**Computed values of elastic constant C13 and shear modulus for crystals of three elements**

Listed here are 8 crystals of three elements together with their elastic constant C13 and shear modulus, each calculated with SevenNet-0 in SevenNet 0.13.0.

| crystal | structure | C13 (GPa) | shear modulus (GPa) |
|---|---|---|---|
| Al2Cd3O6 | R3m | 109 | 19.1 |
| NbSi5C6 | P3m1 | 117 | 100.1 |
| In2Pd3Ge | R-3m | 102 | 15.3 |
| LaCuO2 | P6_3/mmc | 71 | 23.8 |
| In5As4P | I-4 | 34 | 18.4 |
| GaBiO3 | P6_3/mmc | 134 | 42.2 |
| Zr4HfSe10 | I4/m | 71 | 20.1 |
| Tl2BrF | P4/mmm | 10 | 6.5 |

A higher shear modulus generally goes together with a higher elastic constant C13 in this table. LaCuO2 and Al2Cd3O6 run against this tendency. LaCuO2 has the higher shear modulus of the two (23.8 GPa against 19.1 GPa), yet its elastic constant C13 is lower (71 GPa against 109 GPa). The highest elastic constant C13 in the table belongs to GaBiO3, at 134 GPa. The lowest belongs to Tl2BrF, at 10 GPa.